### Values of elastic constant C11 and bulk modulus in crystals that contain calcium

What follows is a table of elastic constant C11 and bulk modulus for 8 crystals that contain calcium, computed with AM05 in SIESTA.

| crystal | C11 (GPa) | bulk modulus (GPa) |
|---|---|---|
| CaPd2 (cubic Laves) | 153.6 | 110.76 |
| CaIn2Te4 (I-4) | 57.1 | 21.24 |
| NaCaLaCl6 (P312) | 41.7 | 28.81 |
| CaO (rock salt) | 222.0 | 112.64 |
| CaClF (P4/nmm) | 98.1 | 55.18 |
| CaSnO3 (R-3) | 231.2 | 122.55 |
| NaCaLaBr6 (P312) | 34.0 | 24.42 |
| CaCu2S2 (I4/mmm) | 153.5 | 83.26 |

As a rough guide, the crystals whose elastic constant C11 is higher are mostly also the ones whose bulk modulus is higher. Compare CaIn2Te4 with NaCaLaCl6: the elastic constant C11 is 57.1 GPa for CaIn2Te4 and 41.7 GPa for NaCaLaCl6, so CaIn2Te4 has the higher elastic constant C11. Even so, its bulk modulus of 21.24 GPa is lower than the 28.81 GPa of NaCaLaCl6. CaSnO3 has the highest bulk modulus in the table, at 122.55 GPa. The lowest bulk modulus belongs to CaIn2Te4, at 21.24 GPa.